**Calculated values: minimum direct gaps of crystals of space group P6_3/mmc**

The table below lists minimum direct gaps for 10 crystals of space group P6_3/mmc, calculated with HSEsol in VASP 6.6.1. The structures had been relaxed with PBEsol beforehand. Note on the mass column: it is determined by the formula and involves no calculation.

```
crystal,minimum direct gap (eV),mean atomic mass (u)
Ge,0.3,72.6
SrCuN,0.6,55.1
Na3As,0.7,36.0
Na3Sb,1.0,47.7
KZnAs,1.2,59.8
Si,1.7,28.1
GaCuO2,3.8,41.3
CuScO2,3.8,35.1
ScAgO2,4.2,46.2
LiO,4.4,11.5
```

Minimum direct gap ranges from 0.3 eV for Ge to 4.4 eV for LiO. Minimum direct gap and mean atomic mass run against each other here: a larger minimum direct gap mostly comes with a lower mean atomic mass. ScAgO2 goes against this: its minimum direct gap is larger than that of Si (4.2 eV against 1.7 eV), yet its mean atomic mass is higher (46.2 u against 28.1 u).